**Crystals that contain barium and their band gaps**

For 13 crystals that contain barium, we calculated the band gaps with HSE06@PBE as implemented in GPAW. The geometries come from an earlier relaxation with PBEsol. The column for mean atomic mass is derived from the formula, not from the calculations.

\begin{tabular}{lrrr}
\hline
crystal & structure & band gap (eV) & mean atomic mass (u) \\
\hline
Ba2SO & R-3m & 3.0 & 81 \\
BaAl2B2O7 & R32 & 6.4 & 27 \\
BaCaO2 & P-6m2 & 4.2 & 52 \\
Ba2Nb2O7 & Cmc2\_1 & 4.5 & 52 \\
BaPbS2 & R-3m & 2.5 & 102 \\
BaSrAg4O4 & I-4m2 & 2.9 & 72 \\
Ba2CdHgTe4 & Pmn2\_1 & 1.6 & 137 \\
BaSrZrSnO6 & P4/mmm & 3.7 & 53 \\
BaHgF4 & R-3m & 4.3 & 69 \\
BaMoO4 & I4\_1/a & 5.9 & 50 \\
Ba2LaSbO6 & R-3 & 5.9 & 63 \\
Ba2PI & R-3m & 1.9 & 108 \\
BaPbTe2 & P4/mmm & 1.5 & 150 \\
\hline
\end{tabular}

There is a tendency for the band gap to be smaller where the mean atomic mass is higher. Ba2LaSbO6 and BaCaO2 run against this tendency. Ba2LaSbO6 has the higher mean atomic mass of the two (63 u against 52 u), yet its band gap is larger (5.9 eV against 4.2 eV). The band gap is largest for BaAl2B2O7 and smallest for BaPbTe2.